The mean nearest-neighbour distance and minimum optical phonon frequency of 10 crystals of space group R-3m were computed at the HSE06 level with the unnamed code. The table below gives the results.

| crystal | mean nearest-neighbour distance (Å) | min. optical phonon at Γ (cm⁻¹) |
|---|---|---|
| V2GaC | 2.17 | 129.95 |
| Sc4GaN5 | 2.21 | 100.72 |
| MgSn2Sb2 | 2.96 | 55.32 |
| MgSn2As2 | 2.77 | 65.32 |
| ZrTiC2 | 2.23 | 218.13 |
| LaHfN2 | 2.35 | 104.05 |
| CoPdO2 | 1.91 | 172.44 |
| MgSn2Bi2 | 3.05 | 47.13 |
| CoNiO2 | 1.83 | 203.07 |
| In4C3 | 2.23 | 67.62 |

- The mean nearest-neighbour distance mostly fell as the minimum optical phonon frequency rose across the table.
- An exception appeared between ZrTiC2 and V2GaC. The minimum optical phonon frequency was 218.13 cm⁻¹ for ZrTiC2 and 129.95 cm⁻¹ for V2GaC, but the mean nearest-neighbour distance was 2.23 Å and 2.17 Å, so the mean nearest-neighbour distance of ZrTiC2 was larger.
- Down one group of the periodic table, the mean nearest-neighbour distance rose steadily: MgSn2As2 2.77 Å, MgSn2Sb2 2.96 Å, MgSn2Bi2 3.05 Å.